Table of mean nearest-neighbour distance, density and effective hole mass for crystals of space group I4/mmm that contain chlorine

For 6 crystals of space group I4/mmm that contain chlorine, the table gives mean nearest-neighbour distance, density and effective hole mass as calculated with PBEsol in the unnamed code. The mean atomic mass follows directly from each formula.

```
crystal   mean nearest-neighbour distance (Å)  density (g/cm³)  mean atomic mass (u)  hole mass (mₑ)
Li5BrCl4                               2.5053            2.503                 25.64           0.953
Cd3Cl4F2                               2.3300            3.557                 57.45           0.805
K4IBr2Cl                               3.4474            3.149                 59.82           0.826
K4I2BrCl                               3.5173            3.257                 65.69           0.684
Ag5BrCl4                               2.6960            6.082                 76.11           0.490
HgPb2Cl6                               2.7183            5.715                 91.97           0.535
```

The effective hole mass mostly falls as the density rises: a higher density tends to mean a smaller effective hole mass. Against this tendency, Cd3Cl4F2 has a higher density than K4I2BrCl (3.557 g/cm³ against 3.257 g/cm³) and yet a larger effective hole mass (0.805 mₑ against 0.684 mₑ). Of all entries, Li5BrCl4 has the largest effective hole mass (0.953 mₑ) and Ag5BrCl4 the smallest (0.490 mₑ).